### Point defects in crystals that contain selenium: maximum gap near the Fermi level and maximum atomic spin moment

In this example we look at 10 point defects in crystals that contain selenium. For each of them the table gives the maximum gap near the Fermi level and maximum atomic spin moment, all calculated with PBE using VASP.

```
crystal   crystal structure                               defect  max. gap near the Fermi level (eV)  max. spin moment of an atom (μB)
Al2TeSe                   –    Sn-doped, sheet, cell of 36 atoms                                1.51                             0.056
RbLuSe2                R-3m           Sb-doped, cell of 28 atoms                                1.45                             0.227
GeSe                      –    Cl-doped, sheet, cell of 32 atoms                                1.41                             0.082
Ga2SeS                    –    As-doped, sheet, cell of 32 atoms                                1.37                             0.194
W2MoSeS5                  –    Bi-doped, sheet, cell of 27 atoms                                1.31                             0.190
In2SeS                    –                      11.1% Sb, sheet                                1.12                             0.209
MoSe2                     –  Mo vacancy, sheet, cell of 35 atoms                                0.72                             0.124
Bi2SeO2              I4/mmm           Ti-doped, cell of 25 atoms                                0.63                             0.603
NaCrSe2                R-3m         Cr vacancy, cell of 27 atoms                                0.60                             2.833
CrAgSeS                 R3m           Sb-doped, cell of 28 atoms                                0.32                             2.903
```

In most cases, the crystal with the larger maximum gap near the Fermi level of a pair is also the one whose maximum atomic spin moment is smaller, so one property tends to fall as the other rises. An exception can be found in Sb-doped RbLuSe2 and the Mo vacancy in MoSe2. With 1.45 eV, Sb-doped RbLuSe2 has a larger maximum gap near the Fermi level than the Mo vacancy in MoSe2 with 0.72 eV, yet its maximum atomic spin moment (0.227 μB) is larger than the maximum atomic spin moment of the Mo vacancy in MoSe2 (0.124 μB). Of all the crystals listed, Sn-doped Al2TeSe has the largest maximum gap near the Fermi level (1.51 eV) and Sb-doped CrAgSeS the smallest (0.32 eV).